# Densities of states near the Fermi level across crystals that contain niobium

Here are 18 crystals that contain niobium. Their densities of states near the Fermi level were calculated with BLYP in SIESTA. Geometries come from an earlier relaxation with r2SCAN. Mean atomic mass comes straight from the formula, not from the calculations.

| crystal | structure | DOS within 0.2 eV of the Fermi level (states/eV per atom) | mean atomic mass (u) |
|---|---|---|---|
| Ta2NbSi6 | C222 | 0.33 | 69.3 |
| Nb2Mo2CN3 | P3m1 | 0.42 | 54.0 |
| ZrTi2NbSi4 | Pmm2 | 0.59 | 49.0 |
| Nb3Ni4 | I4/mmm | 0.74 | 73.4 |
| HfTiNbN3 | P3m1 | 0.39 | 60.2 |
| NbN | wurtzite | 0.32 | 53.5 |
| NbW2CN2 | Amm2 | 0.34 | 83.4 |
| Zr2Nb4C3 | P-3m1 | 0.82 | 65.6 |
| TiTaNbN3 | P3m1 | 0.44 | 60.6 |
| Nb3Au4 | I4/mmm | 0.76 | 152.4 |
| Nb6BC3 | Amm2 | 0.45 | 60.4 |
| Ti2Nb4C3 | P-3m1 | 0.87 | 55.9 |
| TiNbO4 | I-4m2 | 0.62 | 34.1 |
| TiNbRuN3 | P3m1 | 0.35 | 47.3 |
| Nb3Pd4 | I4/mmm | 0.93 | 100.6 |
| Nb3Ag4 | I4/mmm | 0.70 | 101.5 |
| Nb2AlCu | Pmmm | 0.70 | 69.1 |
| TaNbN2 | Pmm2 | 0.09 | 75.5 |

In this set, the density of states near the Fermi level shows no clear trend with the mean atomic mass. For the 7 entries that contain nitrogen, the density of states near the Fermi level averages 0.34 states/eV per atom. The remaining ones average 0.68 states/eV per atom.